Calculated minimum direct gaps for crystals of four elements

For 8 crystals of four elements, the minimum direct gaps were calculated with LAK using VASP 6.6.1, and the results are collected in the table below. The geometries come from an earlier relaxation with PBE. The mean atomic mass needs no calculation, since it follows from the formula alone.

```
crystal      structure  mean atomic mass (u)  minimum direct gap (eV)
Rb2CaMgF6        Fm-3m                 34.93                     7.51
MgMoH2O5           P-1                 22.47                     4.59
SrZrAl2O6          R32                 32.88                     4.01
Na2TaNbO6           R3                 41.58                     3.29
Sr2ZrTiO6         I4/m                 41.03                     3.24
Zn2GeSnO6           R3                 41.81                     2.60
RbLiCu2Te2       P-3m1                 79.12                     1.17
InAgSeS     I2_12_12_1                 83.43                     0.87
```

There is a general tendency for the mean atomic mass to fall as the minimum direct gap rises: a larger minimum direct gap mostly goes with a lower mean atomic mass. Compare Rb2CaMgF6 with MgMoH2O5: Rb2CaMgF6 has the larger minimum direct gap (7.51 eV against 4.59 eV) but the higher mean atomic mass (34.93 u against 22.47 u). The largest minimum direct gap here is that of Rb2CaMgF6, 7.51 eV, and the smallest is found for InAgSeS, 0.87 eV.